Calculated band gap and surface energy for films with (11-20) faces

Listed here are 13 films with (11-20) faces with their band gap and surface energy. These are calculated values, obtained with PBE in Quantum ESPRESSO, not measurements.

| crystal | crystal structure | film | band gap (eV) | surface energy (J/m²) |
|---|---|---|---|---|
| Ga3B2SbAs4(11-20) | R3m | 7.7 Å | 0.850 | 0.2 |
| Ga5As4P(11-20) | R3m | 4.0 Å | 1.594 | 0.4 |
| Al2SbP(11-20) | R3m | 4.1 Å | 1.881 | 0.5 |
| LaAuO2(11-20) | R-3m | 3.9 Å | 2.930 | 0.5 |
| Al4SbAs3(11-20) | R3m | 8.3 Å | 0.971 | 0.6 |
| Al3Ga2AsP4(11-20) | R3m | 5.9 Å | 0.460 | 0.8 |
| Ag(11-20) | hcp | 7.3 Å | 0.000 | 0.9 |
| ZnSiN2(11-20) | R3m | 9.2 Å | 1.161 | 0.9 |
| NaTiO2(11-20) | R-3m | 9.0 Å | 0.000 | 1.0 |
| Pd2Ir2SiGe(11-20) | P3m1 | 6.2 Å | 0.000 | 1.5 |
| TiS(11-20) | WC type | 4.9 Å | 0.000 | 1.5 |
| TaVN2(11-20) | P-6m2 | 8.6 Å | 0.000 | 2.9 |
| NbVC(11-20) | P3m1 | 4.5 Å | 0.000 | 3.0 |

The surface energy and the band gap tend to run in opposite directions here. Where the surface energy is higher, the band gap is mostly smaller. Compare Al2SbP(11-20) with Ga3B2SbAs4(11-20): the surface energy of Al2SbP(11-20) is higher (0.5 J/m² against 0.2 J/m²), while its band gap is larger (1.881 eV against 0.850 eV). This runs against the tendency.